### Computed band gap, electronic permittivity, static permittivity and density of crystals that contain tellurium

The following band gap, electronic permittivity, static permittivity and density of 13 crystals that contain tellurium were calculated with the unnamed code at the r2SCAN+D4 level.

| crystal | band gap (eV) | electronic relative permittivity | static relative permittivity | density (g/cm³) |
|---|---|---|---|---|
| TeH3C4 (P2_1/c) | 2.14 | 3.867 | 4 | 2.734 |
| Al2TeS2 (I4_1md) | 3.11 | 5.167 | 7 | 3.232 |
| AlGaTeS2 (Cc) | 2.41 | 5.602 | 8 | 3.779 |
| MgCdTe2 (Pmc2_1) | 2.11 | 5.974 | 9 | 4.769 |
| MgZnAlCuTe4 (I-4) | 1.92 | 7.286 | 9 | 4.966 |
| AlAgSiTe2Se2 (C2) | 1.98 | 7.351 | 9 | 4.967 |
| MgZnCd2Te4 (Pm) | 1.63 | 6.745 | 9 | 5.232 |
| AlAgSiTe4 (I-4) | 1.44 | 8.581 | 10 | 5.233 |
| AlGaTe5 (I-4) | 1.48 | 11.756 | 20 | 5.462 |
| Zn2AlCuTe4 (I-42m) | 1.71 | 8.208 | 10 | 5.498 |
| ZnCdTe2 (Pmc2_1) | 1.45 | 7.496 | 10 | 5.727 |
| In2Te5 (I4/m) | 1.26 | 12.035 | 21 | 5.891 |
| La4TeSO4 (Cmmm) | 2.81 | 5.668 | 35 | 6.155 |

The band gap ranges from 1.26 eV for In2Te5 to 3.11 eV for Al2TeS2. The electronic permittivity tends to run against the band gap: a larger band gap usually comes with a lower electronic permittivity. The tendency does not hold for AlAgSiTe2Se2 and MgZnCd2Te4. With a larger band gap (1.98 eV against 1.63 eV), AlAgSiTe2Se2 still has a higher electronic permittivity (7.351 against 6.745). Another counterexample comes from La4TeSO4, whose band gap (2.81 eV) is larger than that of TeH3C4 (2.14 eV). Its electronic permittivity, however, is higher, at 5.668 versus 3.867 for TeH3C4. The 3 crystals that contain sulfur have a mean band gap of 2.78 eV, the others one of 1.71 eV. These results do not tell whether each crystal can be prepared, and some of the structures exist only on paper.